## Mean nearest-neighbour distance and formation energy in crystals of space group Pm

Calculations with PET-OMat-S in UPET give the mean nearest-neighbour distance and formation energy of the 17 crystals of space group Pm shown in the table.

```
crystal,mean nearest-neighbour distance (Å),formation energy (eV/atom)
Ge5Sn3,2.61,0.0479
HfTi3Si4,2.51,-0.7689
Ni2PdIrSi2Ge2,2.38,-0.4263
TiNb2PdSi4,2.53,-0.4643
Ta2PtWSi3Ge,2.52,-0.1701
GaIn5P6,2.51,-0.2509
ZrHf4Ti2IrSi8,2.54,-0.7148
AlGa2AsN2,2.02,-0.3767
FeCoSb2PS,2.35,-0.2623
Al3InAs2P2,2.43,-0.4612
Al4AsP3,2.39,-0.5880
Co3PdGe4,2.38,-0.2607
GaInTeS,2.55,-0.3881
YCo2Au2As2,2.50,-0.3169
Zr4Si5P3,2.56,-0.7392
Al2In2AsP3,2.45,-0.3722
Ni6Pd2Si7Ge,2.33,-0.4405
```

HfTi3Si4 has the lowest formation energy (-0.7689 eV/atom), and Ge5Sn3 the highest (0.0479 eV/atom). Across the table, formation energy does not follow mean nearest-neighbour distance in any evident way. The mean nearest-neighbour distance of Ta2PtWSi3Ge (2.52 Å) is close to that of ZrHf4Ti2IrSi8 (2.54 Å), while the formation energy is -0.1701 eV/atom and -0.7148 eV/atom respectively.